Here are 10 crystals of space group Pmmm that contain platinum. We calculated their lattice parameter a and lattice parameter b with AM05, using VASP.

| crystal | a (Å) | b (Å) |
|---|---|---|
| MnCoNiPt | 3.57 | 3.61 |
| MnFeNiPt | 3.62 | 3.62 |
| AlNiAgPt | 3.68 | 3.75 |
| MnNiPdPt | 3.65 | 3.78 |
| CuPt3 | 2.72 | 3.85 |
| AlCuAgPt | 3.60 | 3.85 |
| TiPtSi2 | 3.47 | 3.88 |
| InCuAgPt | 3.91 | 3.93 |
| AlAgPtRh | 3.60 | 4.01 |
| NbPtSi2 | 3.23 | 4.20 |

Compare the lattice parameter b with the lattice parameter a. There's no clear pattern in this table. For the lattice parameter a, the two ends are InCuAgPt at 3.91 Å and CuPt3 at 2.72 Å.